The table below lists the surface energy, minimum direct gap and electron affinity of 7 films with (110) faces, as calculated with PBE in Quantum ESPRESSO.

| crystal | crystal structure | film | surface energy (J/m²) | minimum direct gap (eV) | electron affinity (eV) |
|---|---|---|---|---|---|
| TiSnS4(110) | Imma | 5.1 Å | 0.2 | 0.87 | 5.2 |
| BP(110) | zinc blende | 6.4 Å | 1.9 | 1.53 | 5.1 |
| MgTe(110) | zinc blende | 16.1 Å | 0.3 | 2.44 | 3.4 |
| LiI(110) | rock salt | 17.0 Å | 0.2 | 3.78 | 2.1 |
| Li2O(110) | antifluorite | 4.9 Å | 1.0 | 3.15 | 1.8 |
| K2NaCl3(110) | I4/mmm | 12.4 Å | 0.1 | 4.82 | 1.4 |
| LiBO2(110) | I-42d | 4.5 Å | 0.7 | 5.38 | 1.1 |

The minimum direct gap is largest for LiBO2(110), at 5.38 eV, and smallest for TiSnS4(110), at 0.87 eV. In general, a larger electron affinity goes together with a smaller minimum direct gap. An exception is LiI(110). Its electron affinity of 2.1 eV exceeds the 1.8 eV of Li2O(110), but its minimum direct gap, 3.78 eV, is larger than that of Li2O(110), 3.15 eV. Averaged over the 3 crystals that contain lithium, the minimum direct gap is 4.10 eV. For the remaining crystals the mean is 2.42 eV.